## Table of bulk modulus, electron–phonon coupling constant, Young's modulus and longitudinal speed of sound for crystals that contain gallium

The bulk modulus, electron–phonon coupling constant, Young's modulus and longitudinal speed of sound in this table were calculated for 14 crystals that contain gallium with PBEsol. The calculations were run in the unnamed plane-wave code.

```
crystal	bulk modulus (GPa)	electron–phonon coupling λ	Young's modulus (GPa)	longitudinal speed of sound (km/s)
Ti3GaC2 (P6_3/mmc)	173	0.220	322.0	8.113
Sc3GaO (Pm-3m)	114	0.312	184.7	6.826
Sc3Al3Ga2Ru (P-62m)	106	0.265	167.7	6.348
TiGaRu2 (P4/mmm)	234	0.311	261.1	6.143
Sc3Al3Ga2Ir (P-62m)	110	0.225	184.1	6.001
GaNi5As (P4/mmm)	195	0.077	223.8	5.922
Hf2GaC (P6_3/mmc)	150	0.252	260.6	5.064
TiGa2Ag (P-6m2)	114	0.429	146.9	4.977
TaGa3 (I4/mmm)	141	0.168	216.7	4.946
GaNiCu (P3m1)	150	0.261	125.0	4.916
GaAgPtRu (F-43m)	208	0.402	131.8	4.493
SrGa2Pt3 (P6/mmm)	144	0.300	178.9	4.354
LaGa3Rh (I4mm)	95	0.730	83.5	4.190
BaGa3Cu (I4mm)	61	0.546	86.2	4.020
```

LaGa3Rh shows the largest electron–phonon coupling constant in the table (0.730), while the smallest belongs to GaNi5As (0.077). In general, the electron–phonon coupling constant tends to be smaller where the Young's modulus is higher, though not in every case. Not every pair follows the pattern. For TiGaRu2 and Sc3Al3Ga2Ir, the Young's moduli are 261.1 GPa and 184.1 GPa, so TiGaRu2 has the higher Young's modulus, yet the electron–phonon coupling constants are 0.311 and 0.225, and the electron–phonon coupling constant of TiGaRu2 is the larger one. Likewise, Sc3GaO has a higher Young's modulus than GaNiCu (184.7 GPa and 125.0 GPa), and yet the electron–phonon coupling constant of Sc3GaO, 0.312, is larger than that of GaNiCu, 0.261.